**Formation energy and mean nearest-neighbour distance of crystals that contain hafnium**

The table lists the formation energy and mean nearest-neighbour distance of 13 crystals that contain hafnium. All values were calculated with PBE in CP2K.

```
crystal       structure  formation energy (eV/atom)  mean nearest-neighbour distance (Å)
Zr4Hf3Si           Pmm2                      -0.088                                 3.01
Hf5Nb                Cm                       0.076                                 3.00
HfTiGe2            Pmma                      -0.441                                 2.70
Zr2HfNbSe8         Pmm2                      -0.896                                 2.68
HfSn3TeSe2S5         P1                      -0.544                                 2.62
Zr3HfSi4             Pm                      -0.936                                 2.61
HfTiCu2Ge2         Cmmm                      -0.462                                 2.60
Zr4HfTi3Si8          Pm                      -0.855                                 2.56
ZrHfSe2S2            C2                      -1.196                                 2.44
Hf4GaN3        P6_3/mmc                      -1.566                                 2.32
Ba2HfTiO6        P4/mmm                      -3.253                                 2.21
HfVO4             P-4m2                      -2.784                                 1.97
HfSiO4           Pmc2_1                      -3.028                                 1.73
```

The mean nearest-neighbour distance is largest for Zr4Hf3Si (3.01 Å) and smallest for HfSiO4 (1.73 Å). As a rule, a larger mean nearest-neighbour distance comes with a higher formation energy here, with some exceptions. Zr2HfNbSe8 and HfTiCu2Ge2 run the other way. The mean nearest-neighbour distance of Zr2HfNbSe8, at 2.68 Å, is larger than the 2.60 Å of HfTiCu2Ge2, yet the formation energy of Zr2HfNbSe8 is lower, at -0.896 eV/atom against -0.462 eV/atom. Here is a further case. Zr4HfTi3Si8 has a mean nearest-neighbour distance of 2.56 Å and a formation energy of -0.855 eV/atom. Zr3HfSi4 has a larger mean nearest-neighbour distance of 2.61 Å, yet its formation energy is lower, at -0.936 eV/atom.